**Crystals that contain carbon: calculated density and mean nearest-neighbour distance**

For this exercise we took 8 crystals that contain carbon and calculated their density and mean nearest-neighbour distance with LAK, using VASP 6.6.1. The results are in the table. The column with the mean atomic mass was taken from the formulas, not from the calculations.

```
crystal    structure  density (g/cm³)  mean nearest-neighbour distance (Å)  mean atomic mass (u)
Mo6C5           C2/m            8.212                                2.076                  57.8
MoC        rock salt            8.451                                2.197                  54.0
Mo2C           P-31m            8.816                                2.124                  68.0
VWCS             R3m            9.038                                2.225                  69.7
TaNb3CN3        Pmm2            9.451                                2.238                  64.2
Hf2Ti2WC5        R3m           10.271                                2.222                  69.7
TaMoC2        P4/mmm           11.369                                2.220                  75.2
Ta4CN3          Cmmm           14.510                                2.187                  97.2
```

The density was highest for Ta4CN3 at 14.510 g/cm³ and lowest for Mo6C5 at 8.212 g/cm³. Next we compared the density with the mean atomic mass. Crystals with a higher density mostly had a higher mean atomic mass as well, though not in every case. The trend did not hold for every pair. MoC had the higher density (8.451 g/cm³ against 8.212 g/cm³), yet its mean atomic mass (54.0 u) was lower than that of Mo6C5 (57.8 u). Density follows from two numbers: the mean atomic mass and the volume per atom. With the mass in u and the volume in Å³, their ratio times 1.6605 gives the density in g/cm³. Among the crystals, 3 contain tantalum. Their mean density was 11.777 g/cm³, while the others had a mean density of 8.958 g/cm³.